Crystals of the CdI2 type: lattice parameter c, Fermi velocity and volume per atom

The table below lists the lattice parameter c, Fermi velocity and volume per atom of 10 crystals of the CdI2 type, all calculated with r2SCAN+rVV10 in the unnamed plane-wave code.

```
crystal   c (Å)  mean Fermi velocity (×10⁵ m/s)  volume per atom (Å³)
Ag2O     4.9016                             3.8                  13.9
Mo2C     4.6378                             6.6                  12.4
SiTe2    6.7619                             5.2                  28.0
NbSe2    6.2689                             4.6                  22.0
FeBr2    6.2156                             1.6                  24.6
VTe2     6.5267                             2.5                  25.9
TaSe2    6.3080                             5.3                  22.1
MoTe2    7.2059                             3.3                  25.8
Se2C     6.1062                             6.2                  16.8
PtTe2    5.2719                             5.4                  24.9
```

There is a general tendency for the volume per atom to be larger where the lattice parameter c is larger, with some exceptions. This does not hold for NbSe2 and PtTe2: the lattice parameter c of NbSe2 is larger (6.2689 Å compared with 5.2719 Å), but its volume per atom is smaller, 22.0 Å³ against 24.9 Å³.